## Calculated band gap and effective hole mass, crystals that contain lithium

For 6 crystals that contain lithium, the band gap and effective hole mass were calculated with optB88-vdW using VASP 6.6.1. The results are tabulated below. Before these runs, the structures had been relaxed using PBE. Mean atomic masses were taken from the formulas, not from the calculations. Calculations like these do not tell whether a crystal can be made. Some of the crystals listed exist only on paper.

\begin{tabular}{lrrrr}
\hline
crystal & structure & band gap (eV) & hole mass (mₑ) & mean atomic mass (u) \\
\hline
Li2WSnO6 & R3 & 2.583 & 2.931 & 41 \\
Li2ZrWO6 & R3 & 3.122 & 2.250 & 38 \\
Li2HfWO6 & R3 & 3.059 & 2.215 & 47 \\
Li2TiWO6 & R3 & 2.936 & 1.942 & 34 \\
LiTaO3 & P4/mbm & 2.408 & 1.818 & 47 \\
Li2ZnSnS4 & I-4 & 2.081 & 0.603 & 41 \\
\hline
\end{tabular}

Of the crystals in the table, Li2WSnO6 had the largest effective hole mass (2.931 mₑ) and Li2ZnSnS4 the smallest effective hole mass (0.603 mₑ). The table showed a tendency for the band gap to be larger in crystals whose effective hole mass was larger. Against this tendency, the band gap of Li2WSnO6 (2.583 eV) was smaller than that of Li2HfWO6 (3.059 eV), even though Li2WSnO6 had the larger effective hole mass (2.931 mₑ against 2.215 mₑ). The series Li2TiWO6 1.942 mₑ, Li2ZrWO6 2.250 mₑ, Li2HfWO6 2.215 mₑ showed no steady rise or fall of the effective hole mass down the group.